**Point defects in crystals that contain titanium compared by maximum gap near the Fermi level, maximum shift of a host atom and outward shift of the neighbours**

Calculated values of maximum gap near the Fermi level, maximum shift of a host atom and outward shift of the neighbours for 8 point defects in crystals that contain titanium are collected in the table. The calculations used PBE in Quantum ESPRESSO.

\begin{tabular}{lrrrrr}
\hline
crystal & crystal structure & defect & max. gap near the Fermi level (eV) & max. shift of a host atom (Å) & mean outward shift of neighbours (Å) \\
\hline
ZrTi2Pb3O9 & Cmm2 & Ti vacancy, cell of 29 atoms & 1.5 & 1.1 & 0.76 \\
KLaTi2O6 & Amm2 & Ti vacancy (site 1 of 2), cell of 29 atoms & 1.8 & 0.4 & 0.15 \\
Hf2TiGeO8 & Cm & O vacancy (site 3 of 8), cell of 35 atoms & 1.9 & 2.3 & 0.07 \\
BaTiO3 & P4mm & Ba vacancy, −2.4\% biaxial strain in the (001) plane, cell of 29 atoms & 2.2 & 0.1 & 0.06 \\
HfTiO4 & P-42\_1m & Hf-on-Ti antisite, cell of 24 atoms & 2.5 & 0.1 & 0.08 \\
ZrTiPb2O6 & Imm2 & Ti-on-Zr antisite, cell of 40 atoms & 2.5 & 0.1 & -0.09 \\
BaTiSi3O9 & P-6c2 & O vacancy (2-fold site), cell of 27 atoms & 2.6 & 0.2 & -0.19 \\
TiSiO4 & P2 & O vacancy (site 4 of 6), cell of 35 atoms & 2.9 & 0.4 & -0.33 \\
\hline
\end{tabular}

A tendency is clear: where the maximum gap near the Fermi level is larger, the outward shift of the neighbours is mostly smaller. The Hf-on-Ti antisite in HfTiO4 runs against this: its maximum gap near the Fermi level is larger than that of the Ba vacancy in BaTiO3 (2.5 eV against 2.2 eV), yet its outward shift of the neighbours, 0.08 Å, is larger than the 0.06 Å of the Ba vacancy in BaTiO3. At the top of the range, the O vacancy in TiSiO4 reaches a maximum gap near the Fermi level of 2.9 eV. At the bottom stands the Ti vacancy in ZrTi2Pb3O9 with 1.5 eV.